Calculations with PBE in VASP give the elastic constant C33, refractive index, minimum optical phonon frequency and formation energy listed below for 12 crystals of space group P4/mmm.

\begin{tabular}{lrrrr}
\hline
crystal & C33 (GPa) & long-wavelength refractive index & min. optical phonon at Γ (cm⁻¹) & formation energy (eV/atom) \\
\hline
Cs2BrCl & 29.74 & 1.7 & 30.81 & -1.8904 \\
NaLiTa2O6 & 446.02 & 2.3 & -208.81 & -2.6170 \\
Na2TaNbO6 & 422.20 & 2.4 & -175.49 & -2.5874 \\
Cs2IBr & 23.89 & 1.7 & 30.76 & -1.7291 \\
SrCdF4 & 140.16 & 1.6 & 103.55 & -3.0389 \\
Ba2TaInO6 & 204.37 & 2.2 & -151.42 & -2.6054 \\
BaCaHf2O6 & 330.14 & 2.1 & -125.51 & -3.3172 \\
Ba2ZrHfO6 & 301.61 & 2.2 & 74.77 & -3.3370 \\
ZrHfGe2O6 & 326.05 & 2.9 & -260.19 & -2.1248 \\
BaSrF4 & 103.01 & 1.5 & 102.19 & -3.8875 \\
BaSrHf2O6 & 325.03 & 2.1 & 40.79 & -3.3786 \\
Zr2SnPbO6 & 295.45 & 2.7 & -157.35 & -2.4018 \\
\hline
\end{tabular}

Crystals with a higher refractive index tend to have a higher elastic constant C33 as well. The tendency does not hold for every pair. For Zr2SnPbO6, the refractive index is higher than for BaCaHf2O6 (2.7 and 2.1), but the elastic constant C33 is lower (295.45 GPa and 330.14 GPa).

The elastic constant C33 is highest for NaLiTa2O6, at 446.02 GPa, and lowest for Cs2IBr, at 23.89 GPa. The mean elastic constant C33 is 331.36 GPa for the 8 crystals that contain oxygen and 74.20 GPa for the others. Where the table gives a negative phonon frequency, the frequency is in fact imaginary. This means the structure cannot be regarded as stable in this form.